## Crystals that contain tin and their formation energy, maximum zone-centre phonon frequency without LO shift and mean nearest-neighbour distance

The table below lists the formation energy, maximum zone-centre phonon frequency without LO shift and mean nearest-neighbour distance of 14 crystals that contain tin, calculated with PET-OMat-S in UPET 0.3.1. The mean atomic mass column needs no calculation of the crystal. The formula fixes it.

```
crystal,structure,formation energy (eV/atom),"max. phonon at Γ, no LO shift (cm⁻¹)",mean nearest-neighbour distance (Å),mean atomic mass (u)
SnPb5Se2S4,P1,-0.531,211.00,2.951,120
Cu2AuSn,Heusler,0.004,150.14,2.763,111
Sn3TeSe2,I4/mmm,-0.374,101.61,3.018,107
NiPdSn2,P-3m1,-0.378,228.86,2.647,101
GaCuAg5Sn,Pmm2,0.011,158.83,2.839,99
VTlSnC,P3m1,0.939,797.08,2.171,97
NiCu2Ag3Sn2,Pmm2,0.042,183.18,2.733,93
Cu2AgSn,Heusler,0.049,155.92,2.756,88
Ni4AgPdSn2,R3m,-0.048,198.54,2.644,86
Si2Ge5Sn5,Cm,0.080,372.53,2.549,84
Co7Pd2Sn3,P3m1,0.024,251.13,2.524,82
Zn3SnSe4,P4/mmm,-0.369,168.72,2.653,79
Si5Ge4Sn3C4,Pm,0.391,814.45,2.119,52
Mg6SnP,Amm2,-0.086,305.00,2.838,37
```

The maximum zone-centre phonon frequency without LO shift ranges from 101.61 cm⁻¹ for Sn3TeSe2 up to 814.45 cm⁻¹ for Si5Ge4Sn3C4. In most cases a crystal with a larger mean nearest-neighbour distance than another has a lower maximum zone-centre phonon frequency without LO shift. Not every pair follows this. For SnPb5Se2S4 and Cu2AgSn the mean nearest-neighbour distance is 2.951 Å and 2.756 Å, and the maximum zone-centre phonon frequency without LO shift is 211.00 cm⁻¹ and 155.92 cm⁻¹, so SnPb5Se2S4 has the larger mean nearest-neighbour distance but the higher maximum zone-centre phonon frequency without LO shift. The same happens with Mg6SnP and Ni4AgPdSn2: the mean nearest-neighbour distance of Mg6SnP is larger (2.838 Å against 2.644 Å), but its maximum zone-centre phonon frequency without LO shift of 305.00 cm⁻¹ is higher than the 198.54 cm⁻¹ of Ni4AgPdSn2.